Using VASP with PBEsol, we computed the band gaps of 13 crystals of space group R32 that contain oxygen, and the table reports the results. The calculations start from structures that had been relaxed with PBE. The mean atomic mass is given for reference and follows from the formula, not from the calculations.

```
crystal	band gap (eV)	mean atomic mass (u)
ScAlO3	4.31	24
SrHfAl2O6	3.55	42
BaHfAl2O6	3.03	47
ScInO3	2.70	42
AlInO3	2.27	38
MgSnO3	2.12	38
SnPbO3	1.37	75
GaInO3	1.37	47
CdSnO3	0.34	56
CrFeO3	0.32	31
VFeO3	0.00	31
KCuBi2O6	0.00	62
FeNiO3	0.00	33
```

Taking only the 4 crystals that contain aluminium, the mean band gap comes to 3.29 eV. Over all other entries it is 0.91 eV. For these crystals, knowing the band gap says little about the mean atomic mass.